Crystals of space group P4/mmm: calculated elastic constant C12, formation energy, transverse speed of sound and elastic constant C33

For 14 crystals of space group P4/mmm, the table reports elastic constant C12, formation energy, transverse speed of sound and elastic constant C33 as obtained from calculations with SevenNet-l3i5. These calculations were carried out in SevenNet.

| crystal | C12 (GPa) | formation energy (eV/atom) | transverse speed of sound (km/s) | C33 (GPa) |
|---|---|---|---|---|
| Mg4SiGe | 39.49 | -0.19 | 3.11 | 90.44 |
| Eu2TeS | 31.84 | -1.82 | 1.97 | 93.56 |
| BaZn4Si3 | 42.17 | -0.18 | 2.06 | 95.87 |
| TaAl2Cu | 128.07 | -0.26 | 2.45 | 211.32 |
| NaAgO | 30.28 | -0.71 | 2.32 | 241.35 |
| Ba2HfGeO6 | 88.30 | -2.73 | 3.66 | 261.92 |
| Sr2ScNbO6 | 77.72 | -3.02 | 3.99 | 267.52 |
| Sr2TaRuO6 | 115.61 | -2.43 | 3.15 | 271.17 |
| TiNbRu2 | 209.88 | -0.49 | 2.18 | 279.65 |
| La3TiAl2O9 | 149.85 | -3.26 | 3.78 | 287.98 |
| Ce2TiAlO6 | 123.72 | -3.14 | 3.78 | 302.32 |
| Ca2ZrTiO6 | 138.16 | -3.05 | 4.66 | 326.13 |
| YScN2 | 90.12 | -1.75 | 4.81 | 331.59 |
| TaPbNO2 | 104.57 | -1.55 | 3.10 | 398.59 |

BaZn4Si3 shows the highest formation energy in the table, with -0.18 eV/atom. La3TiAl2O9 lies at the other end, with -3.26 eV/atom. Crystals with a higher formation energy tend to have a lower transverse speed of sound.

A counterexample is found in Mg4SiGe and Eu2TeS. With -0.19 eV/atom against -1.82 eV/atom, Mg4SiGe has the higher formation energy. With 3.11 km/s against 1.97 km/s, its transverse speed of sound is still higher than that of Eu2TeS. The mean formation energy is -2.49 eV/atom over the 8 crystals that contain oxygen. Over all other crystals it is -0.78 eV/atom. The calculations do not establish that all of these crystals can be made. Several exist only as theoretical structures.